Below you'll find minimum direct gaps of 19 crystals that contain nitrogen, as calculated with rSCAN in GPAW. Before these runs, all structures were relaxed with PBEsol. Keep in mind that the mean atomic mass is simply worked out from the formula.

| crystal | mean atomic mass (u) | minimum direct gap (eV) |
|---|---|---|
| AlBN2 (P3m1) | 16 | 5.5 |
| Si3N4 (P6_3/m) | 20 | 5.2 |
| AlN (wurtzite) | 20 | 4.9 |
| YAl4BN6 (P3m1) | 24 | 2.9 |
| Al2GaN3 (P3m1) | 28 | 3.7 |
| HfSi5N8 (F-43m) | 31 | 4.0 |
| MgGeN2 (R3m) | 31 | 0.6 |
| Si5PbN8 (F-43m) | 33 | 2.8 |
| Sc2AlGa3N6 (P3m1) | 34 | 2.4 |
| YAlN2 (C2) | 36 | 2.7 |
| YAlN2 (P4/mmm) | 36 | 1.0 |
| HfSi3Ge2N8 (C2) | 37 | 2.5 |
| AlGa2PN2 (I-4m2) | 38 | 0.8 |
| YSc4InN6 (P4mm) | 39 | 0.5 |
| InAlN2 (P-4m2) | 42 | 1.6 |
| NaSbN2 (R-3m) | 43 | 2.4 |
| Ga3InN4 (P3m1) | 48 | 1.1 |
| GaInN2 (P-4m2) | 53 | 0.7 |
| TaNbN2 (Pc) | 75 | 1.1 |

Mostly, the crystals with a larger minimum direct gap show a lower mean atomic mass. Not every crystal follows the trend. For NaSbN2 the minimum direct gap is 2.4 eV, larger than the 0.6 eV of MgGeN2, and still its mean atomic mass (43 u) is higher than that of MgGeN2 (31 u). TaNbN2 and YSc4InN6 break the pattern as well. The minimum direct gap of TaNbN2 is larger, at 1.1 eV compared with 0.5 eV, but its mean atomic mass (75 u) is higher than that of YSc4InN6 (39 u).